## Point defects in crystals that contain indium, calculated density of states near the Fermi level, substitution energy and change in volume per atom

We calculated density of states near the Fermi level, substitution energy and change in volume per atom for 9 point defects in crystals that contain indium with PBEsol, using VASP 6.6.1. The table gives the results.

```
crystal,crystal structure,defect,DOS within 0.4 eV of the Fermi level (states/eV per atom),substitution energy (eV),change in volume (%)
AlInSbN,R3m,"S-doped, cell of 28 atoms",0.233,-2.043,-1.714
Al3InC3,P-6m2,"Pb-doped, cell of 28 atoms",0.278,0.589,0.407
In2Pt8As,P4/mmm,"Sn-doped, cell of 44 atoms",0.433,-0.128,0.081
AlInTe3,R-3,"Pb-doped, cell of 30 atoms",0.200,1.252,2.763
GaIn2SbAs2,P3m1,"Sn-doped, cell of 24 atoms",0.149,0.526,1.279
Zr2InC,P6_3/mmc,"Al-doped, cell of 32 atoms",0.337,0.332,-0.601
In2Ni,I4/mcm,"Pt-doped, cell of 24 atoms",0.479,-0.759,1.313
InAg9AuSn,Pm,"Li-doped, cell of 24 atoms",0.288,-0.771,-0.573
Al3In,I4/mmm,"Pb-doped, cell of 32 atoms",0.444,0.718,3.029
```

The change in volume per atom and the substitution energy largely follow each other: a larger change in volume per atom usually comes with a higher substitution energy. An exception: the change in volume per atom of Pt-doped In2Ni is larger than that of Pb-doped Al3InC3 (1.313 % against 0.407 %), whereas its substitution energy is lower (−0.759 eV against 0.589 eV). The substitution energy ranges from −2.043 eV for S-doped AlInSbN to 1.252 eV for Pb-doped AlInTe3.

All defects are neutral. Their energies refer to exchange of atoms with the pure elements.